**Crystals that contain nitrogen, calculated mean nearest-neighbour distance and formation energy**

The table lists mean nearest-neighbour distance and formation energy for 14 crystals that contain nitrogen. All values were calculated at the PET-OMat-S level with UPET.

```
crystal            mean nearest-neighbour distance (Å)  formation energy (eV/atom)
MgHg2N2 (P-3m1)                                  2.333                       0.604
TiCdN2 (R-3m)                                    2.193                      -0.573
YSc4GaN6 (P4mm)                                  2.173                      -1.549
TaNb2N3 (I4/mmm)                                 2.168                      -0.941
TaAuN2 (R-3m)                                    2.083                      -0.500
V2MoN3 (Immm)                                    2.070                      -0.751
ScGaIn2N4 (Cm)                                   2.062                      -0.492
InAlN2 (Pmc2_1)                                  1.974                      -0.676
SiGeSnN4 (P2_1/m)                                1.816                      -0.276
ScIn3B2N6 (Cm)                                   1.779                      -0.195
AlGa2BN4 (Pm)                                    1.757                      -0.741
Si2GeN4 (P1)                                     1.756                      -0.807
AlC2N (Pmm2)                                     1.671                       0.365
B4AsN3 (P3m1)                                    1.629                      -0.369
```

The mean nearest-neighbour distance does not follow the formation energy in any obvious way.

Some of these crystals exist only on paper. Calculations of this kind do not tell us which ones can be made.